Table 1 lists the maximum zone-centre phonon frequency without LO shift, band gap and volume per atom of 9 crystals of space group R3m. I calculated all values with LDA in GPAW 26.7.0.

```json
[
  {"crystal": "ZnHgO2", "max. phonon at Γ, no LO shift (cm⁻¹)": 589.0, "band gap (eV)": 0.0, "volume per atom (Å³)": 13.53},
  {"crystal": "ScGaAsP", "max. phonon at Γ, no LO shift (cm⁻¹)": 340.8, "band gap (eV)": 0.7, "volume per atom (Å³)": 23.58},
  {"crystal": "ZnHgS2", "max. phonon at Γ, no LO shift (cm⁻¹)": 337.1, "band gap (eV)": 0.4, "volume per atom (Å³)": 21.42},
  {"crystal": "Cu2AsBr", "max. phonon at Γ, no LO shift (cm⁻¹)": 292.1, "band gap (eV)": 0.0, "volume per atom (Å³)": 19.19},
  {"crystal": "GaInAs2", "max. phonon at Γ, no LO shift (cm⁻¹)": 257.2, "band gap (eV)": 0.0, "volume per atom (Å³)": 24.74},
  {"crystal": "ZnHgSe2", "max. phonon at Γ, no LO shift (cm⁻¹)": 217.8, "band gap (eV)": 0.0, "volume per atom (Å³)": 24.61},
  {"crystal": "ZnCdTe2", "max. phonon at Γ, no LO shift (cm⁻¹)": 183.2, "band gap (eV)": 0.7, "volume per atom (Å³)": 29.56},
  {"crystal": "ZnHgTeSe", "max. phonon at Γ, no LO shift (cm⁻¹)": 182.1, "band gap (eV)": 0.0, "volume per atom (Å³)": 27.22},
  {"crystal": "BiSb", "max. phonon at Γ, no LO shift (cm⁻¹)": 122.3, "band gap (eV)": 0.0, "volume per atom (Å³)": 31.33}
]
```

On the whole, the maximum zone-centre phonon frequency without LO shift falls as the volume per atom rises: where the volume per atom is larger, the maximum zone-centre phonon frequency without LO shift is mostly lower. An exception is ScGaAsP: its volume per atom of 23.58 Å³ is larger than that of Cu2AsBr (19.19 Å³), but its maximum zone-centre phonon frequency without LO shift is higher, 340.8 cm⁻¹ compared with 292.1 cm⁻¹. I find the highest maximum zone-centre phonon frequency without LO shift for ZnHgO2 (589.0 cm⁻¹) and the lowest maximum zone-centre phonon frequency without LO shift for BiSb (122.3 cm⁻¹).